# Table of crystals of space group R3m with shear modulus, density and Debye temperature

For 10 crystals of space group R3m I calculated the shear modulus, density and Debye temperature with PBEsol, using the unnamed plane-wave code, and collected the results in the table below.

| crystal | shear modulus (GPa) | density (g/cm³) | elastic Debye temperature (K) |
|---|---|---|---|
| AlB4As2P3 | 89.83 | 3.73 | 671.45 |
| Ti7VC4 | 70.79 | 4.72 | 551.07 |
| Si3Sn | 43.44 | 3.61 | 401.31 |
| ZrTiPb2O6 | 33.68 | 8.10 | 289.29 |
| ZnInAsTe | 24.59 | 5.65 | 228.04 |
| AlGa3InSb5 | 26.70 | 5.33 | 238.92 |
| Cu3AsSeS3 | 25.00 | 4.92 | 285.22 |
| SnTe | 30.84 | 6.58 | 227.10 |
| V2Ru3Ge2 | 85.30 | 9.15 | 420.55 |
| Al3GaSb3P | 32.59 | 4.27 | 306.66 |

Looking down the columns, crystals with a higher Debye temperature usually also show a higher shear modulus. For Cu3AsSeS3 and SnTe, the Debye temperature is 285.22 K and 227.10 K, and the shear modulus is 25.00 GPa and 30.84 GPa. Here the crystal with the higher Debye temperature has the lower shear modulus, against the tendency. If you sort by shear modulus, AlB4As2P3 comes out on top with 89.83 GPa and ZnInAsTe at the bottom with 24.59 GPa.